**Computed values of formation energy and net spin moment per atom for crystals that contain gold**

For 7 crystals that contain gold, the formation energy and net spin moment per atom were calculated with PBEsol, using Quantum ESPRESSO, and the results are collected in the following table.

```
crystal             formation energy (eV/atom)  net moment per atom (μB)
MnInNiAu (P-43m)                       -0.0137                       1.0
Ni3Au (Cu3Au type)                      0.0894                       0.4
Fe2Ni3Au3 (Pmmm)                        0.1182                       1.0
Fe2CoAu (Pmmm)                          0.0969                       1.7
ZnCo3Au3Pd (P4mm)                       0.0908                       0.7
Ni2Au (I4/mmm)                          0.1167                       0.3
CrAuTe2 (P-3m1)                         0.0170                       0.8
```

- Of the crystals listed, Fe2Ni3Au3 has the highest formation energy (0.1182 eV/atom), while MnInNiAu has the lowest formation energy (-0.0137 eV/atom).
- No clear relation between the formation energy and the net spin moment per atom can be seen in this table.
- Although the formation energy is almost equal for Fe2Ni3Au3 (0.1182 eV/atom) and Ni2Au (0.1167 eV/atom), a clear difference in net spin moment per atom is found, 1.0 μB compared with 0.3 μB.